CP2K calculations at the PBE level gave the minimum direct gap and lattice parameter a of 10 crystals of space group Fm-3m that contain bromine shown in the table.

```json
[
  {"crystal": "K2YAgBr6", "minimum direct gap (eV)": 3.504, "a (Å)": 11.258},
  {"crystal": "Cs2YAgBr6", "minimum direct gap (eV)": 3.474, "a (Å)": 11.395},
  {"crystal": "Cs2AgBiBr6", "minimum direct gap (eV)": 2.220, "a (Å)": 11.510},
  {"crystal": "Rb2TeBr6", "minimum direct gap (eV)": 2.197, "a (Å)": 11.122},
  {"crystal": "Rb2SeBr6", "minimum direct gap (eV)": 1.881, "a (Å)": 10.878},
  {"crystal": "Cs2AgSbBr6", "minimum direct gap (eV)": 1.869, "a (Å)": 11.408},
  {"crystal": "Cs2SnBr6", "minimum direct gap (eV)": 1.207, "a (Å)": 11.241},
  {"crystal": "Rb2PtBr6", "minimum direct gap (eV)": 1.167, "a (Å)": 10.761},
  {"crystal": "Rb2SnBr6", "minimum direct gap (eV)": 1.040, "a (Å)": 11.030},
  {"crystal": "CsTlBr3", "minimum direct gap (eV)": 0.965, "a (Å)": 11.891}
]
```

No clear relation between the lattice parameter a and the minimum direct gap can be seen in this table.